## Crystals of space group I-42d: static permittivity and refractive index

Calculations with r2SCAN in the unnamed code supply the static permittivity and refractive index of 12 crystals of space group I-42d, and these values make up the table below.

| crystal | static relative permittivity | long-wavelength refractive index |
|---|---|---|
| Ge2SnN4 | 14.3 | 2.417 |
| ScCuS2 | 10.3 | 2.748 |
| SnSe2 | 10.0 | 2.503 |
| CuBS2 | 9.1 | 2.790 |
| SnS2 | 8.5 | 2.242 |
| LiGaSe2 | 8.0 | 2.309 |
| AlAgS2 | 7.6 | 2.294 |
| Mg2TeSe | 7.1 | 2.160 |
| LiYS2 | 7.0 | 2.006 |
| Mg2SeS | 6.5 | 2.004 |
| LiAlO2 | 5.8 | 1.637 |
| SiO2 | 3.8 | 1.466 |

On the whole, crystals with a higher refractive index also have a higher static permittivity. The tendency does not hold in every case. Compare CuBS2 and Ge2SnN4: the former has the higher refractive index (2.790 against 2.417), but its static permittivity is lower (9.1 against 14.3).